Crystals of two elements: calculated band gap, density and mean nearest-neighbour distance

Gathered in the table are 9 crystals of two elements, together with their band gap, density and mean nearest-neighbour distance as calculated with SIESTA using vdW-DF2.

\begin{tabular}{lrrr}
\hline
crystal & band gap (eV) & density (g/cm³) & mean nearest-neighbour distance (Å) \\
\hline
BeO (zinc blende) & 7.30 & 2.863 & 1.6764 \\
Si3N4 (P6\_3/m) & 4.25 & 3.008 & 1.7682 \\
InF3 (ReO3 type) & 2.89 & 3.691 & 2.1298 \\
Ta2O5 (Pbam) & 2.88 & 6.039 & 1.8908 \\
BiBr3 (P2\_1/c) & 2.44 & 5.065 & 2.9761 \\
AlP (wurtzite) & 2.27 & 2.172 & 2.4293 \\
K2O (antifluorite) & 1.64 & 2.258 & 2.8226 \\
YN (rock salt) & 0.40 & 5.490 & 2.4968 \\
Zr2Cu (I4/mmm) & 0.00 & 6.672 & 2.9126 \\
\hline
\end{tabular}

In most of these crystals a larger mean nearest-neighbour distance is matched by a smaller band gap, although this holds as a tendency rather than a rule. A counterexample is provided by BiBr3, whose mean nearest-neighbour distance is larger than that of YN (2.9761 Å against 2.4968 Å) while its band gap is larger (2.44 eV against 0.40 eV). The band gap spans the range from 0.00 eV for Zr2Cu to 7.30 eV for BeO.